Sheets that contain boron: mean nearest-neighbour distance and layer spacing

We calculated the mean nearest-neighbour distance and layer spacing of 6 sheets that contain boron with rev-vdW-DF2. The runs were done in Quantum ESPRESSO. The table shows the results.

| crystal | form | mean nearest-neighbour distance (Å) | layer spacing (Å) |
|---|---|---|---|
| NbBSe | 2 layers | 2.301 | 9.979 |
| BSb | parallel, Sb over Sb | 2.150 | 4.533 |
| BAs | 2 layers | 1.946 | 3.766 |
| BP | turned 180°, B over B | 1.854 | 3.603 |
| B2TeC | 2 layers | 1.803 | 6.330 |
| BN | 5 layers | 1.450 | 3.318 |

The mean nearest-neighbour distance is largest for NbBSe (2.301 Å) and smallest for BN (1.450 Å). Crystals with a larger mean nearest-neighbour distance mostly have a larger layer spacing. The tendency does not hold for BAs and B2TeC. The mean nearest-neighbour distance of BAs is larger (1.946 Å, against 1.803 Å for B2TeC). Its layer spacing is smaller (3.766 Å, against 6.330 Å).